Results for crystals of three elements: densities of states near the Fermi level

The table lists 11 crystals of three elements with their densities of states near the Fermi level. We calculated these values with PBE, using VASP. We used structures relaxed previously with PBEsol. The mean atomic mass follows from the composition. It is not an output of the calculations.

| crystal | structure | mean atomic mass (u) | DOS within 0.2 eV of the Fermi level (states/eV per atom) |
|---|---|---|---|
| SiGe2Sn | R3m | 73.01 | 0.05 |
| Si3GeC2 | Imm2 | 30.15 | 0.13 |
| PdPtSi2 | Pmn2_1 | 89.42 | 0.23 |
| CdAg5Pb2 | Pmm2 | 133.27 | 0.27 |
| Zr3CN2 | P-3m1 | 52.28 | 0.30 |
| Ni6Si2Ge | P-6 | 53.44 | 0.34 |
| HfNbSi2 | Pmmn | 81.89 | 0.42 |
| ZrNiH2 | Cmmm | 37.98 | 0.45 |
| HfCoB2 | I-4m2 | 64.76 | 0.70 |
| LaRu3Pb2 | P6/mmm | 142.75 | 1.07 |
| CoNiRu2 | Cm | 79.94 | 1.29 |

At 1.29 states/eV per atom, CoNiRu2 shows the highest density of states near the Fermi level of the set. SiGe2Sn shows the lowest, with 0.05 states/eV per atom. No systematic dependence of the density of states near the Fermi level on the mean atomic mass appears in these data. The mean density of states near the Fermi level is 0.23 states/eV per atom over the 5 crystals that contain silicon. It is 0.68 states/eV per atom over the remaining crystals.